Mean nearest-neighbour distance, Fermi velocity, density and lattice parameter c for a set of crystals of space group Immm that contain germanium

For 7 crystals of space group Immm that contain germanium, the mean nearest-neighbour distance, Fermi velocity, density and lattice parameter c were calculated with PBE, using GPAW, and are given below.

```
crystal  mean nearest-neighbour distance (Å)  mean Fermi velocity (×10⁵ m/s)  density (g/cm³)   c (Å)
ZrTaGe2                               2.6944                            5.93            9.559  7.7100
ZrWGe2                                2.6460                            5.81            9.941  7.9717
ZrNbGe2                               2.6986                            5.73            7.544  7.7402
TiGe2                                 2.7649                            5.63            6.549  8.8229
ZrHfGe2                               2.7581                            4.95            8.979  7.6707
ZrNiGe2                               2.4736                            4.14            7.164  6.3451
TiVGe2                                2.5769                            3.92            6.596  7.5173
```

The calculated lattice parameter c was largest for TiGe2 (8.8229 Å) and smallest for ZrNiGe2 (6.3451 Å). Crystals with a larger lattice parameter c mostly had a larger mean nearest-neighbour distance as well. ZrWGe2 and ZrHfGe2 went against this. With a lattice parameter c of 7.9717 Å, ZrWGe2 exceeded ZrHfGe2, at 7.6707 Å, yet the mean nearest-neighbour distance of ZrWGe2 was 2.6460 Å and thus smaller than the 2.7581 Å of ZrHfGe2.